Density and volume per atom for a set of crystals of four elements

Using PBEsol in VASP, I worked out the density and volume per atom for 7 crystals of four elements, and these calculated values make up the table below. The mean atomic mass in the table is not a calculated result, as it follows directly from the chemical formula.

```
crystal             density (g/cm³)  mean atomic mass (u)  volume per atom (Å³)
Ni4Pt3SiGe3 (P3m1)           11.549                    97                13.934
BaNiPdAs2 (P2_1/m)            7.325                    90                20.506
LiReBiSb (I4/mmm)            10.187                   131                21.349
CdSnPbSe3 (P3m1)              7.278                   113                25.678
ZnIn4As4S (R3m)               5.342                    86                26.619
CeWPb2S6 (P4/mmm)             6.177                    93                25.020
K2LuAuI6 (Fm-3m)              5.006                   121                40.189
```

Broadly speaking, the volume per atom falls as the density rises, though there are some exceptions. LiReBiSb goes against this. Its density is higher than that of BaNiPdAs2 (10.187 g/cm³ against 7.325 g/cm³), yet its volume per atom is larger (21.349 Å³ against 20.506 Å³).

It may seem surprising that LiReBiSb is denser than BaNiPdAs2 when its volume per atom is larger. The explanation is that its atoms are heavier on average, 131 u compared with 90 u, and since density is mean atomic mass over volume per atom, this is enough to give LiReBiSb the higher density. The density ranges from 5.006 g/cm³ for K2LuAuI6 up to 11.549 g/cm³ for Ni4Pt3SiGe3.